### Crystals with the rock-salt structure: density and mean nearest-neighbour distance

The data set covers 12 crystals with the rock-salt structure. Their density and mean nearest-neighbour distance are computed values, from SevenNet-0+D3(BJ) calculations run in SevenNet. Mean atomic masses are included for reference and are derived from the formulae, not from the calculations.

```
crystal  mean atomic mass (u)  density (g/cm³)  mean nearest-neighbour distance (Å)
LiCl                    21.20             2.18                                2.526
NaCl                    29.22             2.23                                2.790
KCl                     37.27             2.01                                3.134
GaN                     41.87             7.25                                2.124
SrO                     51.81             5.00                                2.581
KBr                     59.50             2.81                                3.275
CaSe                    59.52             3.91                                2.935
LiI                     66.92             4.41                                2.932
CsH                     66.96             3.58                                3.145
KI                      83.00             3.19                                3.510
CsBr                   106.41             3.66                                3.641
BaSe                   108.15             5.04                                3.291
```

At 3.641 Å, the mean nearest-neighbour distance of CsBr is the largest in the table, whereas that of GaN, at 2.124 Å, is the smallest. There is a broad tendency for a higher mean atomic mass to go with a larger mean nearest-neighbour distance. One counter-example is GaN, whose mean atomic mass of 41.87 u is higher than the 29.22 u of NaCl. Even so, its mean nearest-neighbour distance is smaller, at 2.124 Å compared with 2.790 Å. A further case is SrO, whose mean atomic mass (51.81 u) is higher than that of KCl (37.27 u) but whose mean nearest-neighbour distance (2.581 Å) is smaller than that of KCl (3.134 Å).